Density, volume per atom and maximum atomic spin moment computed for crystals of space group P2/m

What follows are calculated density, volume per atom and maximum atomic spin moment for 8 crystals of space group P2/m. I did the calculations in CP2K at the PBEsol level. The mean atomic mass I list is simply worked out from the formula of each crystal.

| crystal | mean atomic mass (u) | density (g/cm³) | volume per atom (Å³) | max. spin moment of an atom (μB) |
|---|---|---|---|---|
| Na3Cr3GeO8 | 28.4 | 4.33 | 10.88 | 3.024 |
| ZrCrAgS4 | 54.2 | 4.59 | 19.61 | 3.123 |
| VCuBr2F | 58.7 | 4.95 | 19.67 | 3.072 |
| ZrCrAgSe4 | 81.0 | 5.98 | 22.47 | 3.320 |
| ZrCrAgTe4 | 108.8 | 6.62 | 27.29 | 3.573 |
| Co5Si3Ge2 | 52.4 | 7.73 | 11.27 | 0.558 |
| Cr3WSb4 | 103.4 | 8.38 | 20.49 | 3.367 |
| CoAu3Sn4 | 140.6 | 10.87 | 21.47 | 0.000 |

The volume per atom ranges from 10.88 Å³ for Na3Cr3GeO8 up to 27.29 Å³ for ZrCrAgTe4. There is a loose tendency for crystals with a higher mean atomic mass to have a larger volume per atom too. Compare Cr3WSb4 with ZrCrAgSe4. The mean atomic mass of Cr3WSb4 is 103.4 u, that of ZrCrAgSe4 81.0 u, but the volume per atom of Cr3WSb4, 20.49 Å³, is smaller than that of ZrCrAgSe4, 22.47 Å³. For the 3 crystals that contain zirconium I get a mean volume per atom of 23.12 Å³, against 16.76 Å³ for all the others.